Computed volume per atom and elastic constant C12, crystals that contain selenium

The table lists volume per atom and elastic constant C12 for 8 crystals that contain selenium, calculated with LDA in Quantum ESPRESSO 7.5.

| crystal | volume per atom (Å³) | C12 (GPa) |
|---|---|---|
| Be2TeSe (I-42d) | 18.845 | 48.9 |
| ZrSeS (P3m1) | 22.280 | 26.9 |
| Zn2TeSe (P3m1) | 24.262 | 46.8 |
| Zn4Te3Se (P-43m) | 25.638 | 46.9 |
| Hg2SeS (P3m1) | 26.286 | 54.2 |
| LaSe (rock salt) | 26.702 | 19.7 |
| Ag2Se (Pn-3m) | 27.922 | 52.5 |
| Cd2TeSe (P3m1) | 30.119 | 44.2 |

The volume per atom is largest for Cd2TeSe and smallest for Be2TeSe, at 30.119 Å³ and 18.845 Å³. Across these entries the elastic constant C12 and the volume per atom vary without a clear pattern between them.